MS-PBEl calculations with VASP were performed for 11 crystals that contain copper, and the resulting densities of states near the Fermi level are given in the table. The crystal structures had been relaxed beforehand with r2SCAN. The mean atomic mass column is determined by the formula of each crystal, not by the calculations.

| crystal | mean atomic mass (u) | DOS within 0.2 eV of the Fermi level (states/eV per atom) |
|---|---|---|
| CuAu3 (Cmmm) | 164 | 0.30 |
| Cu3Ag (Pmmn) | 75 | 0.33 |
| NiCuPd4Sn2 (Pmmm) | 98 | 0.38 |
| LaCuO3 (R-3c) | 50 | 0.25 |
| CuSnSb (Pmn2_1) | 101 | 0.40 |
| Ba2CuO3 (Immm) | 64 | 0.11 |
| Cu3Sn (Pmmn) | 77 | 0.26 |
| TiGa5Cu2 (I4/mmm) | 65 | 0.28 |
| HfCu2P2 (P-3m1) | 74 | 0.12 |
| Cu3Pb (Pmmn) | 99 | 0.29 |
| BeCuSn2As4 (I-4) | 76 | 0.37 |

- A broad positive correlation between mean atomic mass and density of states near the Fermi level is observed, with a higher mean atomic mass mostly going together with a higher density of states near the Fermi level.
- One counterexample is found in CuAu3, whose mean atomic mass is higher than that of NiCuPd4Sn2 (164 u against 98 u) while its density of states near the Fermi level is lower (0.30 states/eV per atom against 0.38 states/eV per atom).
- Ba2CuO3 and TiGa5Cu2 have nearly the same mean atomic mass (64 u and 65 u) but clearly different densities of states near the Fermi level (0.11 states/eV per atom and 0.28 states/eV per atom).